The table lists the mean nearest-neighbour distance and effective electron mass of 17 crystals of space group Cmmm, calculated with PBEsol in Quantum ESPRESSO.

```
crystal    mean nearest-neighbour distance (Å)  electron mass (mₑ)
YAlIn2N4                                  2.20               0.120
SiGe2PbO8                                 1.87               0.192
YScGaN3                                   2.16               0.227
SiGeSn2O8                                 1.86               0.229
InTl2I3                                   3.56               0.271
TlBiI4                                    3.11               0.289
SiGeO4                                    1.81               0.345
ZrSnO4                                    2.08               0.364
ZrGeO4                                    1.94               0.370
K2PtI2Br2                                 2.74               0.480
Sr2OF2                                    2.45               0.539
Si3CO8                                    1.68               0.555
CaHgF4                                    2.25               0.585
ScNbO4                                    1.99               0.830
YNbO4                                     2.02               0.840
GeTeO4                                    1.96               0.868
HfTiO4                                    1.98               0.971
```

Mean nearest-neighbour distance and effective electron mass show no systematic correlation here. Despite similar mean nearest-neighbour distance (1.94 Å for ZrGeO4, 1.96 Å for GeTeO4), the effective electron mass differs markedly: 0.370 mₑ against 0.868 mₑ. Among the listed crystals, mean nearest-neighbour distance is largest for InTl2I3 (3.56 Å) and smallest for Si3CO8 (1.68 Å).